# Minimum direct gap, mean nearest-neighbour distance and effective electron mass for a set of crystals of space group Cm

The following values of minimum direct gap, mean nearest-neighbour distance and effective electron mass were computed for 8 crystals of space group Cm. All calculations were performed with PBE in Quantum ESPRESSO 7.5.

```
crystal     minimum direct gap (eV)  mean nearest-neighbour distance (Å)  electron mass (mₑ)
CuAg2TeS3I                    0.729                               2.4418                0.25
InBN2                         0.782                               1.7426                0.18
Mg2CdHgTe4                    0.882                               2.8316                0.10
Zn2Al3GaO8                    2.229                               1.9233                0.30
YScGa4N6                      2.644                               2.0038                0.42
HfSiN2O                       3.205                               1.7826                1.07
TaNbAl2O8                     3.862                               1.8475                1.58
Y2SiGeO7                      4.440                               1.7955                0.49
```

The largest minimum direct gap in the table is found for Y2SiGeO7, at 4.440 eV, and the smallest minimum direct gap for CuAg2TeS3I, at 0.729 eV. The minimum direct gap and the effective electron mass are seen to rise together in most cases, so that crystals with a larger minimum direct gap tend to show a larger effective electron mass. The trend does not hold for Mg2CdHgTe4 and CuAg2TeS3I: although Mg2CdHgTe4 has the larger minimum direct gap of the two (0.882 eV against 0.729 eV), its effective electron mass of 0.10 mₑ is smaller than the 0.25 mₑ of CuAg2TeS3I.